Crystals of space group P-6m2: effective hole mass, effective electron mass and band gap

For 9 crystals of space group P-6m2, the effective hole mass, effective electron mass and band gap were calculated with GLLB-SC, using GPAW. The results are gathered in the table below. Before these calculations, the structures had been relaxed with another method, r2SCAN+D3(BJ). We should keep in mind that the mean atomic mass is taken from the formula. It is not a calculated result.

| crystal | mean atomic mass (u) | hole mass (mₑ) | electron mass (mₑ) | band gap (eV) |
|---|---|---|---|---|
| MoTeSe | 100.8 | 0.9 | 0.675 | 0.6 |
| InSe | 96.9 | 0.2 | 0.116 | 1.0 |
| WMoSe4 | 99.3 | 1.0 | 0.565 | 1.4 |
| GaS | 50.9 | 0.5 | 0.555 | 2.7 |
| AlSe | 53.0 | 0.6 | 0.700 | 2.3 |
| GaSe | 74.3 | 0.3 | 0.144 | 1.8 |
| WSeS | 98.3 | 0.8 | 0.410 | 1.1 |
| GaInSe2 | 85.6 | 0.3 | 0.131 | 1.3 |
| WMoTe2Se2 | 115.5 | 0.6 | 0.657 | 0.5 |

If we compare the effective electron mass with the effective hole mass, we see a general tendency for a larger effective electron mass to come with a larger effective hole mass. The tendency is not without exceptions. Compare AlSe with WMoSe4: the effective electron mass of AlSe, 0.700 mₑ, is larger than the 0.565 mₑ of WMoSe4, and yet the effective hole mass of AlSe, 0.6 mₑ, is smaller than that of WMoSe4, 1.0 mₑ.

Among the crystals in the table, WMoSe4 has the largest effective hole mass (1.0 mₑ), and InSe has the smallest effective hole mass (0.2 mₑ). The series AlSe 0.6 mₑ, GaSe 0.3 mₑ, InSe 0.2 mₑ differs in a single element, taken further down the same group each time. Along it the effective hole mass drops at every step.